**Longitudinal speed of sound and transverse speed of sound of crystals of space group Cmmm**

Calculated values of longitudinal speed of sound and transverse speed of sound are given for 12 crystals of space group Cmmm. The calculations used MACE-MPA-0 in MACE 0.3.16.

| crystal | longitudinal speed of sound (km/s) | transverse speed of sound (km/s) |
|---|---|---|
| ScNi2Pt3 | 4.416 | 2.14 |
| TaCr | 5.303 | 2.67 |
| Ta2NbRuO8 | 6.093 | 2.88 |
| TaVCo6 | 5.724 | 3.06 |
| NaSrSn2O6 | 5.790 | 3.28 |
| Hf3NbO8 | 6.481 | 3.30 |
| ZrHf3O8 | 6.456 | 3.49 |
| InAsO4 | 6.775 | 3.69 |
| ZrGe3O8 | 7.518 | 4.27 |
| MgAs2O6 | 7.428 | 4.36 |
| SiGe2SnO8 | 8.106 | 4.70 |
| TiSiO4 | 10.410 | 6.06 |

The longitudinal speed of sound and the transverse speed of sound broadly move together: crystals with a higher longitudinal speed of sound generally have a higher transverse speed of sound. Ta2NbRuO8 and TaVCo6 run against this: Ta2NbRuO8 has the higher longitudinal speed of sound (6.093 km/s against 5.724 km/s), yet its transverse speed of sound is lower, 2.88 km/s against 3.06 km/s.